**Calculated net spin moment per atom and degree of spin polarisation near the Fermi level of crystals that contain cobalt**

I've put the net spin moment per atom and degree of spin polarisation near the Fermi level of 12 crystals that contain cobalt into the table below. The figures come from LDA calculations run in SIESTA 5.4.2. Bear in mind that the structures were relaxed with a different method, PBEsol, before these runs. The mean atomic masses come straight from the chemical formulae rather than from the calculations. These results don't show whether each crystal can be made, and a few of them have only ever existed on paper.

```
crystal       structure  net moment per atom (μB)  mean atomic mass (u)  degree of spin polarisation (%)
FeCo               Imma                       2.1                  57.4                             60.0
Fe2CoPd            Pmmm                       1.8                  69.3                             63.3
Fe3CoPt3             Cm                       1.5                 116.0                             41.1
Mn3Co2PtSb3        P3m1                       1.1                  93.7                             89.2
Co4PdPt3           Pmmm                       1.1                 115.9                             62.3
Co2Ni2Cu           R-3m                       0.8                  59.8                             68.1
FeCo3Cu3W         P-4m2                       0.5                  75.9                             43.4
CoIr2         CdI2 type                       0.4                 147.8                             12.9
ZrCo2Sn         Heusler                       0.4                  82.0                             19.7
MnAl5Co2AuPt         Pm                       0.1                  70.0                             22.2
MnAl5Co2PtIr         Pm                       0.1                  69.5                             31.9
TaAl2Co          I4/mmm                       0.0                  73.5                              4.6
```

There is a general tendency for the net spin moment per atom to be larger where the degree of spin polarisation near the Fermi level is higher. Mn3Co2PtSb3 goes against this: its degree of spin polarisation near the Fermi level is higher than that of FeCo (89.2 % against 60.0 %), yet its net spin moment per atom is smaller (1.1 μB against 2.1 μB). Of all the crystals here, Mn3Co2PtSb3 has the highest degree of spin polarisation near the Fermi level (89.2 %) and TaAl2Co the lowest (4.6 %).